Calculations with PBE+D3(BJ) in the unnamed code have given us the density, band gap and volume per atom of 11 crystals that contain silver, which are set out in the table below. The column for mean atomic mass is derived from the formulas alone and required no calculation. It is worth recalling that PBE+D3(BJ) tends to give band gaps below the measured values.

```
crystal       structure  density (g/cm³)  mean atomic mass (u)  band gap (eV)  volume per atom (Å³)
Na2AgAsF6          I4mm             3.31                  34.3            2.4                  17.2
Na2AgAsF6         Fm-3m             3.37                  34.3            1.9                  16.9
AgCl          rock salt             5.69                  71.7            0.9                  20.9
Ag2O              Pn-3m             7.16                  77.2            0.0                  17.9
Cs2AgBiBr6        Fm-3m             4.88                 106.2            1.2                  36.1
AgI         zinc blende             5.68                 117.4            1.3                  34.3
AgI            wurtzite             5.67                 117.4            1.4                  34.4
AgI           rock salt             7.11                 117.4            0.6                  27.4
AgI              P6_3mc             6.27                 117.4            1.4                  31.1
AgInTe2           I-42d             5.93                 119.5            0.1                  33.5
AgI2          CdI2 type             6.53                 120.6            0.0                  30.7
```

As the density becomes higher, the band gap generally becomes smaller, though a few crystals may depart from this pattern. Against this trend, AgI (P6_3mc) combines a higher density than Cs2AgBiBr6 (6.27 g/cm³ versus 4.88 g/cm³) with a band gap that is larger (1.4 eV versus 1.2 eV).